The table lists the density of states near the Fermi level and maximum atomic spin moment of 9 point defects in crystals that contain vanadium, calculated with LDA in SIESTA. The calculations used structures previously relaxed with PBE+D3(BJ).

| crystal | crystal structure | defect | DOS within 0.4 eV of the Fermi level (states/eV per atom) | max. spin moment of an atom (μB) |
|---|---|---|---|---|
| NbVSnS6 | Cm | S vacancy (next to 2 Nb and 1 Sn), cell of 26 atoms | 0.490 | 0.707 |
| VSnS4 | P2/m | Sb-doped, cell of 24 atoms | 0.530 | 0.666 |
| VWO4 | P-6m2 | N-doped, cell of 24 atoms | 0.298 | 0.521 |
| ZrVS4 | P-6m2 | As-doped, +1% biaxial strain in the (0001) plane, cell of 24 atoms | 0.648 | 0.419 |
| VMoS4 | P-6m2 | Cr-doped, cell of 24 atoms | 0.338 | 0.394 |
| VWS4 | Amm2 | V-on-W antisite, −3% biaxial strain in the (10-10) plane, cell of 24 atoms | 0.503 | 0.074 |
| VSbS4 | P-6m2 | Hg-doped, cell of 24 atoms | 0.674 | 0.045 |
| VSe2 | CdI2 type | Cu interstitial, cell of 25 atoms | 0.703 | 0.018 |
| VWMo2S8 | Imm2 | S vacancy (site 2 of 4), cell of 23 atoms | 0.258 | 0.001 |

The maximum atomic spin moment varies without clear dependence on the density of states near the Fermi level in this table.